The table covers 9 films with (100) faces that contain silicon. Each row gives work function, mean nearest-neighbour distance and surface energy as calculated with PBE, using Quantum ESPRESSO 7.5.

```
crystal         crystal structure    film  work function (eV)  mean nearest-neighbour distance (Å)  surface energy (J/m²)
LaScSi(100)                I4/mmm   8.7 Å                2.97                                2.890                    1.1
TiNiSiGe(100)              Pmn2_1   7.7 Å                4.31                                2.432                    1.1
PdPtSiGe(100)              Pmn2_1   7.2 Å                4.65                                2.432                    1.2
Hf2SiPb(100)               Pmn2_1   7.9 Å                3.82                                2.739                    1.2
NiSi(100)                    Pnma   5.2 Å                4.92                                2.286                    2.1
HfCoNiSi2(100)              I-4m2   3.7 Å                4.41                                2.261                    2.1
TaWSi4(100)                  Cmmm   9.2 Å                4.25                                2.592                    2.2
V2CoRuSi2(100)             Pmn2_1   3.7 Å                4.65                                2.327                    2.3
NbW2Si6(100)                 C2/m  11.9 Å                4.83                                2.527                    2.4
```

HfCoNiSi2(100) has the smallest mean nearest-neighbour distance, 2.261 Å, and LaScSi(100) the largest, 2.890 Å. I see a tendency for the work function to be smaller in crystals whose mean nearest-neighbour distance is larger. NbW2Si6(100) and HfCoNiSi2(100) go against this: NbW2Si6(100) has the larger mean nearest-neighbour distance (2.527 Å against 2.261 Å), yet its work function is larger, 4.83 eV against 4.41 eV.